Here we collect the maximum gap near the Fermi level and change in volume per atom of 7 point defects in crystals that contain germanium. The values come from calculations with r2SCAN, run in GPAW.

| crystal | crystal structure | defect | max. gap near the Fermi level (eV) | change in volume (%) |
|---|---|---|---|---|
| Si5Ge3 | Cm | Ga-doped, cell of 32 atoms | 0.3 | 0.4 |
| Si7Ge | Pm | P-doped, cell of 32 atoms | 0.5 | -0.9 |
| SiGe | P-6m2 | 4.17% P | 0.4 | -0.5 |
| CdGeP2 | I-42d | 25% In | 0.8 | 1.9 |
| Si3Ge3N8 | Pm | Sb-doped, cell of 28 atoms | 1.7 | 1.8 |
| Si2GeN4 | spinel | O-doped, cell of 28 atoms | 2.6 | 1.6 |
| Ge2SnTe3 | Cm | In-doped, cell of 24 atoms | 0.2 | -1.2 |

The maximum gap near the Fermi level is largest for O-doped Si2GeN4, at 2.6 eV. It is smallest for In-doped Ge2SnTe3, at 0.2 eV. Crystals with a larger maximum gap near the Fermi level mostly have a larger change in volume per atom as well. An exception is P-doped Si7Ge. Its maximum gap near the Fermi level of 0.5 eV is larger than the 0.3 eV of Ga-doped Si5Ge3. Its change in volume per atom of -0.9 % is smaller than the 0.4 % of Ga-doped Si5Ge3.